Computed change in volume per atom and distance to the site's neighbours for point defects in crystals that contain nitrogen

This table gives the change in volume per atom and distance to the site's neighbours of 10 point defects in crystals that contain nitrogen. All values were calculated with PET-OMat-S using UPET 0.3.1.

```
crystal     crystal structure                                                             defect  change in volume (%)  mean distance to neighbours (Å)
ZrHf4N5                  I4/m                                                           6.67% Cl                 3.587                             2.55
Sc2GaIn3N6               P4mm                                         Cd-doped, cell of 48 atoms                 0.782                             2.44
Ta3CN2                   Imm2                                                             25% Si                 4.250                             2.39
Hf3N2O3                  Cmcm                                          Y-doped, cell of 32 atoms                 1.710                             2.26
MgSnN2                  P-6m2                                          C-doped, cell of 32 atoms                 1.251                             2.25
Sc2Al2InN5               R-3m                                                             25% Mg                -0.622                             2.24
TaNb2N3                   R32  B-doped, −1% biaxial strain in the (0001) plane, cell of 24 atoms                 0.448                             2.24
YAl2InN4                P-42m                                                            6.25% C                 0.683                             2.14
Zr3Ge3N8                   C2                                         Ga-doped, cell of 28 atoms                 0.591                             2.04
Al2GaN3                  P3m1                                         Si-doped, cell of 24 atoms                -2.431                             1.79
```

Ta3CN2 with 25% Si has the largest change in volume per atom in the table, at 4.250 %, while the smallest change in volume per atom, -2.431 %, belongs to Si-doped Al2GaN3. As a rule, though with some exceptions, I find a larger distance to the site's neighbours for crystals whose change in volume per atom is larger. For Y-doped Hf3N2O3 and Cd-doped Sc2GaIn3N6, the trend is reversed: Y-doped Hf3N2O3 has the larger change in volume per atom of the two (1.710 % and 0.782 %), but the distance to the site's neighbours of Y-doped Hf3N2O3 (2.26 Å) is smaller than that of Cd-doped Sc2GaIn3N6 (2.44 Å). The 3 crystals that contain aluminium have a mean change in volume per atom of -0.790 %, compared with 1.803 % for the others.